# Calculated band gap and effective electron mass of crystals of four elements

This table brings together the band gap and effective electron mass of 18 crystals of four elements. The numbers come from calculations with r2SCAN+D3(BJ) in VASP 6.6.1. The crystal structures were relaxed beforehand with r2SCAN.

```
crystal,structure,band gap (eV),electron mass (mₑ)
Cu2HgSiTe4,Aem2,0.4,0.06
Ga3In2As4P,R3m,0.4,0.04
AlGaIn4As6,Cm,0.5,0.03
Hg2Ge2N3Cl3,R3,0.6,0.14
Cd3HgSe2S2,Pmm2,0.7,0.08
Al2GaIn3As6,Pm,0.7,0.06
Al4Ga2Sb5As,Cm,0.8,0.20
Zn2Cd2SeS3,R3m,1.0,0.15
Zn3HgSe2S2,Pmm2,1.1,0.12
MgSnAsP,I2_12_12_1,1.4,0.13
InCdS2Br,C2/m,1.8,0.48
SiSn3Se7S,P1,2.0,0.33
Si2Sn2Se7S,P1,2.0,0.86
Mg2GeSnO6,Cc,2.7,0.39
CsTlICl,P4mm,3.1,0.39
CsNaGe2Br6,Pm,3.4,0.58
MgAlInO4,Imma,3.4,0.32
CsKGe2Br6,Pm,3.5,0.59
```

Crystals with a larger effective electron mass mostly have a larger band gap as well, though the trend is not strict. Compare InCdS2Br with MgAlInO4: the effective electron mass is larger for InCdS2Br (0.48 mₑ against 0.32 mₑ), while the band gap is smaller (1.8 eV against 3.4 eV). We also see an exception in Al4Ga2Sb5As compared with MgSnAsP. At 0.20 mₑ, Al4Ga2Sb5As has a larger effective electron mass than MgSnAsP (0.13 mₑ), but a smaller band gap (0.8 eV against 1.4 eV). The largest effective electron mass belongs to Si2Sn2Se7S and the smallest effective electron mass to AlGaIn4As6, with 0.86 mₑ and 0.03 mₑ respectively. Keep in mind that these calculations say nothing about whether every crystal here can be made. Some are known only on paper.